The table lists the change in volume per atom and distance to the site's neighbours of 6 boron-doped crystals, as calculated at the SevenNet-0+D3(BJ) level with SevenNet.

| crystal | crystal structure | defect | change in volume (%) | mean distance to neighbours (Å) |
|---|---|---|---|---|
| HfSiO4 | F-43m | B-doped, cell of 24 atoms | −3.2 | 1.4790 |
| Y2Si2O7 | P2_1/m | B-doped, cell of 44 atoms | −1.5 | 1.5064 |
| SiC | I-4m2 | B-doped, −1.2% biaxial strain in the (001) plane, cell of 32 atoms | −1.3 | 1.7466 |
| Si3Ge3N8 | Imm2 | B-doped, cell of 28 atoms | −1.2 | 2.0213 |
| Si7SnC8 | Cm | B-doped, cell of 32 atoms | 1.3 | 2.0104 |
| Si3SnO8 | Cmmm | B-doped, cell of 24 atoms | 3.5 | 1.9668 |

A tendency is observed for the change in volume per atom to be larger where the distance to the site's neighbours is larger. B-doped Si3Ge3N8 goes against this: its distance to the site's neighbours is larger than that of B-doped Si3SnO8 (2.0213 Å against 1.9668 Å), yet its change in volume per atom is smaller (−1.2 % against 3.5 %). Of all entries, B-doped Si3Ge3N8 has the largest distance to the site's neighbours and B-doped HfSiO4 the smallest, with 2.0213 Å and 1.4790 Å respectively. The mean distance to the site's neighbours is 1.6507 Å for the 3 crystals that contain oxygen and 1.9261 Å for those that do not.